### Ionisation energy, minimum direct gap and electron affinity, computed for films with (010) faces that contain sulfur

So what's in the table: 12 films with (010) faces that contain sulfur, with ionisation energy, minimum direct gap and electron affinity for each, worked out using LDA in SIESTA 5.4.2. The structures themselves were relaxed beforehand with PBEsol.

| crystal | crystal structure | film | ionisation energy (eV) | minimum direct gap (eV) | electron affinity (eV) |
|---|---|---|---|---|---|
| Cu2SnS3(010) | Cc | 17.1 Å | 5.11 | 0.1 | 4.96 |
| AgBi2S3Cl(010) | P2_1/m | 7.9 Å | 5.33 | 0.9 | 4.43 |
| Ge2TeS(010) | Cm | 6.0 Å | 4.97 | 0.7 | 4.36 |
| Ge3TeSeS(010) | Cm | 7.9 Å | 5.05 | 0.8 | 4.28 |
| ZnCd3Se2S2(010) | Cm | 10.3 Å | 6.02 | 1.8 | 4.24 |
| Li2ScBiS4(010) | C2/m | 9.4 Å | 5.13 | 1.3 | 4.02 |
| Pb5SeS4(010) | Immm | 8.9 Å | 4.65 | 0.8 | 3.85 |
| Hg4TeSeS2(010) | Cm | 4.3 Å | 5.46 | 1.6 | 3.84 |
| NaLiS2(010) | C2/m | 6.9 Å | 4.49 | 1.0 | 3.74 |
| Zn2SeS(010) | Cm | 7.8 Å | 6.09 | 2.6 | 3.45 |
| Mg2SeS(010) | Pmmn | 5.3 Å | 5.43 | 2.5 | 3.06 |
| Na2SO4(010) | Fddd | 12.2 Å | 6.51 | 4.3 | 2.20 |

Na2SO4(010) has the largest minimum direct gap here, 4.3 eV. At the other end is Cu2SnS3(010), with 0.1 eV. Crystals with a larger electron affinity mostly have a smaller minimum direct gap. It doesn't hold for ZnCd3Se2S2(010) compared with NaLiS2(010). Its electron affinity is larger (4.24 eV against 3.74 eV), yet its minimum direct gap, at 1.8 eV, is larger than that of NaLiS2(010), at 1.0 eV.